Using Quantum ESPRESSO at the PBEsol level, we have calculated the change in volume per atom and distance to the site's neighbours of 14 point defects in crystals that contain fluorine, and the table below sets them side by side.

```
crystal  crystal structure                                                                defect  change in volume (%)  mean distance to neighbours (Å)
Sr2AsF              P4/mmm     Se-doped, −3% biaxial strain in the (001) plane, cell of 32 atoms                -0.155                           3.2327
RbF              rock salt                                            Cl-doped, cell of 32 atoms                 3.926                           3.0303
Cs2ClF                R-3m  Ba-doped, −1.2% biaxial strain in the (0001) plane, cell of 28 atoms                -0.665                           2.8446
BaIF                P4/nmm                                                               12.5% O                 0.008                           2.6158
SrF2                I4/mmm  Pb-doped, −2.25% biaxial strain in the (001) plane, cell of 24 atoms                 0.594                           2.5115
BaZnAsF             P4/nmm                                                                 25% O                 2.338                           2.4788
SrZnNF              P4/nmm                                                                25% La                 0.577                           2.4262
CuSnPF              P4/mmm                                                                25% Ag                 1.629                           2.3666
RbYF4                 R-3m                                            Zr-doped, cell of 24 atoms                -1.385                           2.2524
Cu3NF3               Pm-3m                                             O-doped, cell of 28 atoms                 0.927                           2.1641
ZnPtF6                 R-3                                            Sb-doped, cell of 32 atoms                 5.789                           2.1588
AlF3             ReO3 type                                                                25% Zn                 7.044                           1.9434
CsMnF3    cubic perovskite                                            Al-doped, cell of 30 atoms                -0.086                           1.8427
AlPbS2F             P4/mmm                                                                 25% O                -0.419                           1.7818
```

In this table, the change in volume per atom and the distance to the site's neighbours show no clear relation to each other. Of the crystals in the table, AlF3 with 25% Zn has the largest change in volume per atom, 7.044 %, and Zr-doped RbYF4 the smallest, -1.385 %.